# Calculated density of states near the Fermi level and substitution energy of gold-doped crystals

This table covers 17 gold-doped crystals. For each, it gives the density of states near the Fermi level and substitution energy. We calculated them with r2SCAN in the unnamed plane-wave code.

| crystal | crystal structure | defect | DOS within 0.4 eV of the Fermi level (states/eV per atom) | substitution energy (eV) |
|---|---|---|---|---|
| Zr2Rh | I4/mcm | Au-doped, cell of 24 atoms | 1.186 | 0.438 |
| Ni3Pt | Cu3Au type | Au-doped, cell of 32 atoms | 1.116 | 0.694 |
| Pt3Ru2 | R-3m | Au-doped, cell of 35 atoms | 0.999 | 0.338 |
| YMgAg | P-62m | Au-doped, cell of 27 atoms | 0.784 | -1.407 |
| Ru | hcp | Au-doped, cell of 36 atoms | 0.768 | 1.201 |
| CaPd5 | P6/mmm | Au-doped, cell of 36 atoms | 0.766 | -0.260 |
| Co5NiS8 | F-43m | Au-doped, cell of 56 atoms | 0.574 | 1.271 |
| Ni2Ge | P6_3/mmc | Au-doped, cell of 36 atoms | 0.543 | 1.157 |
| TiPt3 | P6_3/mmc | Au-doped, cell of 32 atoms | 0.526 | 0.984 |
| ScAl | CsCl type | Au-doped, cell of 32 atoms | 0.512 | -0.473 |
| AlPt3 | I4/mcm | Au-doped, cell of 32 atoms | 0.466 | 0.610 |
| ZrPd7As2 | I4/mmm | Au-doped, cell of 30 atoms | 0.436 | 0.680 |
| TaPd3 | I4/mmm | Au-doped, cell of 36 atoms | 0.374 | 0.518 |
| In2Ag | I4/mcm | Au-doped, cell of 24 atoms | 0.367 | -0.498 |
| AlIr | CsCl type | Au-doped, cell of 32 atoms | 0.336 | 2.464 |
| AlPd | CsCl type | Au-doped, cell of 32 atoms | 0.313 | 1.111 |
| AlCu | C2/m | Au-doped, cell of 30 atoms | 0.179 | 0.000 |

Knowing the substitution energy of a crystal here says little about its density of states near the Fermi level. The lowest density of states near the Fermi level belongs to Au-doped AlCu (0.179 states/eV per atom). The highest belongs to Au-doped Zr2Rh (1.186 states/eV per atom).

The defects are neutral. Their energies are for atoms exchanged with the pure elements.